Here we give the maximum gap near the Fermi level and distance to the site's neighbours of 12 point defects in crystals that contain silicon. The values come from r2SCAN calculations in the unnamed code.

| crystal | crystal structure | defect | max. gap near the Fermi level (eV) | mean distance to neighbours (Å) |
|---|---|---|---|---|
| Y2Si2O7 | P2_1/m | B-doped, cell of 44 atoms | 4.857 | 1.47 |
| SiO2 | P4_2/mnm | P-doped, cell of 24 atoms | 2.889 | 1.85 |
| HfSiO4 | I4_1/amd | Sb-doped, cell of 48 atoms | 2.962 | 1.93 |
| ZnSiN2 | I-42d | Ga-doped, cell of 40 atoms | 3.564 | 2.00 |
| SiC | R-3m | 7.14% Ga | 0.446 | 2.02 |
| La2Si2O7 | P2_1/m | Cl-doped, cell of 44 atoms | 4.605 | 2.09 |
| CdSiP2 | I-42d | 25% Zn | 1.589 | 2.43 |
| Ag2HgSiS4 | I-42m | Ga-doped, cell of 32 atoms | 0.315 | 2.49 |
| Si7Sn | R3 | 12.5% Al | 0.260 | 2.50 |
| Si | Cmcm | Pb-doped, cell of 60 atoms | 0.658 | 2.58 |
| SiSn | wurtzite | P-doped, cell of 36 atoms | 0.222 | 2.63 |
| BaCuSi2P3 | P2_1/m | Na-doped, cell of 42 atoms | 0.715 | 3.37 |

As a rule, the distance to the site's neighbours is smaller where the maximum gap near the Fermi level is larger. The rule does not always hold. Compare Cl-doped La2Si2O7 and P-doped SiO2: maximum gap near the Fermi level 4.605 eV and 2.889 eV, distance to the site's neighbours 2.09 Å and 1.85 Å. Here the crystal with the larger maximum gap near the Fermi level has the larger distance to the site's neighbours, against the trend. Na-doped BaCuSi2P3 and Ga-doped Ag2HgSiS4 also break the trend. The maximum gap near the Fermi level of Na-doped BaCuSi2P3 is larger, at 0.715 eV against 0.315 eV. But the distance to the site's neighbours of Na-doped BaCuSi2P3 is larger, at 3.37 Å against 2.49 Å. The maximum gap near the Fermi level averages 3.828 eV over the 4 crystals that contain oxygen. Over the other crystals it averages 0.971 eV.